How crystals that contain iron compare in elastic constant C44, mean nearest-neighbour distance and elastic constant C12

Each of the 10 crystals that contain iron in this table comes with its elastic constant C44, mean nearest-neighbour distance and elastic constant C12, as calculated with PET-OMat-S in UPET 0.3.1.

| crystal | structure | C44 (GPa) | mean nearest-neighbour distance (Å) | C12 (GPa) |
|---|---|---|---|---|
| MnFe2Ni9 | P4/mmm | 134 | 2.49 | 130 |
| FeCo2Si | Heusler | 119 | 2.43 | 168 |
| Fe2Co2Ni3 | I4mm | 112 | 2.48 | 45 |
| TaFeRu2 | Heusler | 105 | 2.67 | 182 |
| Mn2Fe4CoPt | P4/mmm | 104 | 2.46 | 163 |
| Fe2Ni | I4/mmm | 77 | 2.48 | 49 |
| FeCo2Pt4 | R-3m | 69 | 2.64 | 141 |
| LaFe5 | P6/mmm | 52 | 2.57 | 57 |
| FeNiSb | half-Heusler | 30 | 2.54 | 97 |
| Fe4Ni2Pt | R-3m | 26 | 2.39 | 144 |

Knowing the elastic constant C12 of a crystal here tells you little about its mean nearest-neighbour distance. No crystal in the table exceeds the mean nearest-neighbour distance of TaFeRu2, at 2.67 Å, and none falls below that of Fe4Ni2Pt, at 2.39 Å.